Below are PBE+D3(BJ) results for 6 crystals of space group C2/m. The calculations were run in GPAW and give the density and maximum atomic spin moment of each crystal.

```
crystal	density (g/cm³)	max. spin moment of an atom (μB)
VPtSe4	7.792	1.262
Zr2HfVSe8	6.342	1.223
Hf2VS6	5.546	0.981
CrBr2	4.503	3.434
CuCl2	3.468	0.500
VCl2	3.346	2.373
```

Of all crystals listed, VPtSe4 has the highest density (7.792 g/cm³). VCl2 has the lowest density (3.346 g/cm³). The data give no sign of a systematic connection between maximum atomic spin moment and density.